Calculated densities of crystals of space group P4/mmm that contain sulfur

The 14 crystals of space group P4/mmm that contain sulfur in the table are listed with their densities. These were obtained from calculations with PBE in the unnamed plane-wave code. Mean atomic masses are obtained from the formulas, independently of any calculation.

```
crystal  density (g/cm³)  mean atomic mass (u)
SbS3                3.01                    54
BiS4                3.40                    67
CaHfS2              3.45                    71
ScAsS               3.46                    51
Mg3CdS4             3.48                    39
Sr2SO               3.98                    56
GaS3                4.13                    41
Be3Cd2S             4.34                    47
Cd4S                4.58                    96
Ba2TeS              4.62                   109
V2SO                4.91                    37
HfS4                4.94                    61
CdGeS2              5.06                    62
TlS2                6.17                    90
```

Sorting by the density does not give any clear pattern in the mean atomic mass. The highest density belongs to TlS2 (6.17 g/cm³), the lowest density to SbS3 (3.01 g/cm³). Volumes obtained with PBE are as a rule slightly larger than measured, which makes the densities slightly too low.